Results for crystals of space group Pmm2 that contain oxygen: volume per atom and density

For 11 crystals of space group Pmm2 that contain oxygen, we calculated the volume per atom and density with PET-OMat-S, using UPET. The results are collected in the table. The mean atomic mass in the table is not a result of the calculations. It follows directly from the chemical formula.

| crystal | mean atomic mass (u) | volume per atom (Å³) | density (g/cm³) |
|---|---|---|---|
| HfSnPb2O6 | 80.76 | 14.42 | 9.301 |
| Ba3HfTi2O9 | 55.35 | 13.95 | 6.587 |
| Hf2MoGeO8 | 54.46 | 10.82 | 8.357 |
| HfTiW2O10 | 53.86 | 12.92 | 6.921 |
| Ta3VO10 | 53.84 | 12.46 | 7.173 |
| Ba2TiSnO6 | 53.72 | 14.09 | 6.331 |
| Hf2NbVO8 | 52.40 | 10.89 | 7.992 |
| Zr2HfSnO8 | 50.64 | 11.62 | 7.236 |
| Ba3ZrTi2O9 | 49.53 | 14.09 | 5.835 |
| ZrHfTi2O8 | 41.12 | 10.79 | 6.328 |
| Na2TiMoO6 | 28.58 | 12.20 | 3.890 |

The density ranges from 3.890 g/cm³ for Na2TiMoO6 to 9.301 g/cm³ for HfSnPb2O6. On the whole, the density rises with the mean atomic mass: where the mean atomic mass is higher, the density is mostly higher too. Not every pair fits. Take Ba3HfTi2O9 (mean atomic mass 55.35 u, density 6.587 g/cm³) and Hf2NbVO8 (mean atomic mass 52.40 u, density 7.992 g/cm³): Ba3HfTi2O9 has the higher mean atomic mass, yet its density is lower. Density is the mean atomic mass divided by the volume per atom. The atoms of Ba3HfTi2O9 are heavier, but its volume per atom is 13.95 Å³, compared with 10.89 Å³ for Hf2NbVO8. This larger volume outweighs the heavier mass, so Ba3HfTi2O9 is the less dense of the two. Comparing HfTiW2O10 with Zr2HfSnO8 gives another case of this kind. Of the two, HfTiW2O10 has the higher mean atomic mass (53.86 u, compared with 50.64 u), yet its density (6.921 g/cm³) is lower than that of Zr2HfSnO8 (7.236 g/cm³). Because density equals the mean atomic mass divided by the volume per atom, HfTiW2O10 can be less dense than Zr2HfSnO8 despite its heavier atoms. Its volume per atom is 12.92 Å³, against 11.62 Å³ for Zr2HfSnO8. On average, the density is 5.982 g/cm³ for the 6 crystals that contain titanium. For the remaining crystals it is 8.012 g/cm³.